### Formation energy, band gap and density for a set of crystals that contain potassium

This entry records calculated formation energy, band gap and density for 14 crystals that contain potassium. All values were obtained with PBE+D3 as implemented in CP2K.

| crystal | formation energy (eV/atom) | band gap (eV) | density (g/cm³) |
|---|---|---|---|
| K5AgSe3 (P-62m) | -0.8693 | 1.101 | 2.798 |
| K5NaSe3 (P-62m) | -0.9814 | 1.102 | 2.348 |
| KInSe2 (I-42d) | -0.9552 | 1.217 | 4.016 |
| K2NaAlAs2 (Ibam) | -0.6281 | 1.237 | 2.851 |
| K5LiSe3 (P-62m) | -1.0471 | 1.342 | 2.346 |
| KIO3 (R3m) | -0.8587 | 1.842 | 3.859 |
| KIO3 (P1) | -0.8631 | 2.143 | 3.868 |
| KNaAgI3 (Pmm2) | -1.1874 | 2.244 | 3.850 |
| KLiAgI3 (Pmm2) | -1.2145 | 2.432 | 4.120 |
| K2IBr (P4/mmm) | -1.8678 | 3.021 | 3.193 |
| K3HI2 (P4/mmm) | -1.1465 | 3.339 | 2.395 |
| K4HI3 (P4/mmm) | -1.2980 | 3.435 | 2.745 |
| KBrO3 (R3m) | -0.6866 | 3.478 | 3.115 |
| K4HBr3 (P4/mmm) | -1.5277 | 3.523 | 2.375 |

Of the crystals in the table, KLiAgI3 has the highest density (4.120 g/cm³) and K5LiSe3 the lowest (2.346 g/cm³). The table does not suggest any clear connection between the density and the formation energy. With values of 2.348 g/cm³ and 2.375 g/cm³, K5NaSe3 and K4HBr3 hardly differ in density. Their formation energy, however, is -0.9814 eV/atom and -1.5277 eV/atom respectively.